## Point defects in crystals that contain magnesium: maximum gap near the Fermi level, distance to the site's neighbours and maximum atomic spin moment

The table below lists the maximum gap near the Fermi level, distance to the site's neighbours and maximum atomic spin moment of 10 point defects in crystals that contain magnesium, all calculated with r2SCAN in VASP.

| crystal | crystal structure | defect | max. gap near the Fermi level (eV) | mean distance to neighbours (Å) | max. spin moment of an atom (μB) |
|---|---|---|---|---|---|
| Mg2CdSe2S | Cmc2_1 | 25% As | 1.4 | 2.6232 | 0.330 |
| MgS | wurtzite | 2.78% As | 2.5 | 2.5950 | 0.327 |
| Mg4AsBr3Cl2 | P-62m | S-doped, cell of 30 atoms | 1.4 | 2.3940 | 0.313 |
| Mg2OsH6 | Fm-3m | Li-doped, cell of 72 atoms | 3.7 | 2.3328 | 0.183 |
| MgZnO2 | Pmmn | 25% Na | 2.7 | 2.2353 | 0.166 |
| MgZnCdO3 | Cm | 16.7% Ag | 0.6 | 2.1877 | 0.336 |
| Mg4SiSnO8 | F-43m | 12.5% P | 0.4 | 2.1124 | 0.377 |
| MgGeN2 | Pna2_1 | In-doped, cell of 32 atoms | 2.8 | 2.1094 | 0.183 |
| Mg4CdO5 | I-4m2 | 10% N | 0.8 | 2.0515 | 0.548 |
| MgMoO4 | P2/c | V-doped, cell of 24 atoms | 2.5 | 1.7899 | 0.250 |

The largest distance to the site's neighbours in the table belongs to Mg2CdSe2S with 25% As (2.6232 Å). The smallest belongs to V-doped MgMoO4 (1.7899 Å). There is no obvious tendency linking distance to the site's neighbours and maximum gap near the Fermi level among these crystals. If we pick out the 5 crystals that contain oxygen, their mean distance to the site's neighbours is 2.0754 Å, compared with 2.4109 Å for the remaining ones. Compare Mg4SiSnO8 with 12.5% P and In-doped MgGeN2. Their distance to the site's neighbours is nearly the same (2.1124 Å and 2.1094 Å), but their maximum gap near the Fermi level differs clearly: 0.4 eV against 2.8 eV.